Crystals of space group I-42d: density, lattice parameter a and minimum direct gap from calculations

What you see in the table are the density, lattice parameter a and minimum direct gap of 7 crystals of space group I-42d, calculated with MS-PBEl using VASP 6.6.1. Unlike the other columns, the mean atomic mass is fixed by the formula alone.

| crystal | density (g/cm³) | a (Å) | mean atomic mass (u) | minimum direct gap (eV) |
|---|---|---|---|---|
| AgInTe2 | 5.8 | 6.50 | 119 | 0.211 |
| GaAgSe2 | 5.5 | 6.02 | 84 | 0.506 |
| MgGeAs2 | 4.1 | 6.01 | 62 | 1.009 |
| LiGaSe2 | 4.0 | 5.92 | 59 | 2.516 |
| GaCuSe2 | 5.5 | 5.63 | 73 | 0.272 |
| GaCuS2 | 4.3 | 5.36 | 49 | 1.012 |
| CuBSe2 | 5.7 | 5.29 | 58 | 1.694 |

If you sort by mean atomic mass, the lattice parameter a tends to climb along with it. It is a tendency, not a strict rule. GaCuSe2 and MgGeAs2 go against the trend. GaCuSe2 has the higher mean atomic mass of the two (73 u versus 62 u), but its lattice parameter a of 5.63 Å is smaller than the 6.01 Å we get for MgGeAs2. For the 3 crystals that contain copper, the lattice parameter a averages 5.43 Å, compared with 6.11 Å for the remaining ones.